# Maximum atomic spin moment and mean nearest-neighbour distance of crystals that contain manganese

Let's look at 12 crystals that contain manganese. We use Quantum ESPRESSO with PBEsol to calculate their maximum atomic spin moment and mean nearest-neighbour distance, and the table sums them up.

\begin{tabular}{lrrr}
\hline
crystal & structure & max. spin moment of an atom (μB) & mean nearest-neighbour distance (Å) \\
\hline
Li2MnO2 & P-3m1 & 4.15 & 1.9956 \\
Rb2MnF4 & I4/mmm & 4.09 & 2.2894 \\
Mn7Pd6Pt & P4/mmm & 3.86 & 2.6662 \\
Mn2CdSiO6 & P-3m1 & 2.98 & 1.8827 \\
Mn3ZnO7 & R-3 & 2.41 & 1.8741 \\
CaMnO3 & cubic perovskite & 2.17 & 2.0066 \\
Mn3Ga2Fe3 & Amm2 & 1.84 & 2.4519 \\
Mn9Cu3CN2 & P-3m1 & 1.77 & 2.0253 \\
MnAl4Co2Ni & Cmmm & 1.30 & 2.4577 \\
MnGa4 & Im-3m & 1.05 & 2.3864 \\
Mn3Ga & P-6m2 & 0.87 & 2.4394 \\
MnCrB7C & Pm & 0.46 & 1.7614 \\
\hline
\end{tabular}

In this table, mean nearest-neighbour distance and maximum atomic spin moment don't track each other in any clear way. For Li2MnO2 we find a mean nearest-neighbour distance of 1.9956 Å and a maximum atomic spin moment of 4.15 μB. For CaMnO3 the mean nearest-neighbour distance is about the same, 2.0066 Å, but the maximum atomic spin moment is clearly different, 2.17 μB.